Calculated mean nearest-neighbour distance, surface energy and work function of films that contain nitrogen

For 14 films that contain nitrogen, the table lists the mean nearest-neighbour distance, surface energy and work function as computed with LDA. I ran all calculations in VASP 6.6.1.

```
crystal          crystal structure    film  mean nearest-neighbour distance (Å)  surface energy (J/m²)  work function (eV)
ScInN2(110)                 P4/mmm   6.8 Å                                2.211                   1.19                 4.1
HfN(001)                 rock salt   9.0 Å                                2.171                   1.97                 2.6
Li2TaNbN4(010)                C2/m   4.6 Å                                2.012                   2.80                 4.5
MoN(11-20)                P6_3/mmc   4.2 Å                                2.047                   2.90                 4.3
HfTiN2(110)                 P4/mmm   8.7 Å                                2.074                   1.77                 2.7
LaLuN2(110)                 P4/mmm   7.5 Å                                2.348                   0.72                 2.9
NbAlN2(11-20)                 R-3m   4.3 Å                                2.028                   3.17                 4.2
RuWN2(11-20)                  P3m1   5.6 Å                                1.954                   1.85                 4.6
TaWN2(11-20)                  P3m1   7.5 Å                                1.986                   1.68                 4.2
ZrMoCN(11-20)                 P3m1   4.5 Å                                1.989                   3.04                 4.0
Cu2IN(100)                   I-4m2   7.1 Å                                1.985                   0.47                 5.4
HfTi2N2O(110)                 I4mm   6.5 Å                                2.054                   1.59                 2.7
VN(110)                zinc blende  13.8 Å                                1.853                   1.93                 4.8
HfTi2CN2(10-10)              P-3m1  10.6 Å                                2.042                   3.49                 4.2
```

Cu2IN(100) shows the largest work function in the table, 5.4 eV, while HfN(001) shows the smallest, 2.6 eV. Crystals with a larger work function tend to have a smaller mean nearest-neighbour distance. An exception: MoN(11-20) has a larger work function than ZrMoCN(11-20) (4.3 eV against 4.0 eV), yet its mean nearest-neighbour distance of 2.047 Å is larger than the 1.989 Å of ZrMoCN(11-20). Averaged over the 4 crystals that contain hafnium, the work function is 3.1 eV. The remaining crystals average 4.3 eV.